The table below lists the surface energy and mean nearest-neighbour distance of 10 films that contain arsenic, all calculated with SevenNet-0 in SevenNet.

| crystal | crystal structure | film | surface energy (J/m²) | mean nearest-neighbour distance (Å) |
|---|---|---|---|---|
| ZnAsS(010) | Pnma | 5.5 Å | 0.3 | 2.3254 |
| Ru2AsP(010) | Pmn2_1 | 16.9 Å | 1.1 | 2.3641 |
| AlIn2AsP2(11-20) | P3m1 | 10.4 Å | 0.5 | 2.4671 |
| Al3GaAs3P(010) | Cm | 8.0 Å | 0.6 | 2.3960 |
| NbAs2(010) | C2/m | 6.8 Å | 1.3 | 2.5830 |
| CuAsS(010) | Pnma | 7.5 Å | 0.3 | 2.2574 |
| Al2AsP(010) | Cm | 4.0 Å | 0.6 | 2.3468 |
| YCuAs2(100) | P4/nmm | 7.7 Å | 0.7 | 2.5722 |
| AlGaAsN(11-20) | P3m1 | 7.1 Å | 0.2 | 1.9917 |
| AlGa2SbAs2(010) | Imm2 | 4.1 Å | 0.4 | 2.4719 |

A quick scan shows that the surface energy ranges from 0.2 J/m² for AlGaAsN(11-20) up to 1.3 J/m² for NbAs2(010). Next, compare surface energy and mean nearest-neighbour distance. In this table, a higher surface energy usually goes along with a larger mean nearest-neighbour distance. Exceptions do occur, such as Ru2AsP(010) compared with AlGa2SbAs2(010). With 1.1 J/m² against 0.4 J/m², Ru2AsP(010) has the higher surface energy, but its mean nearest-neighbour distance (2.3641 Å) is smaller than that of AlGa2SbAs2(010) (2.4719 Å).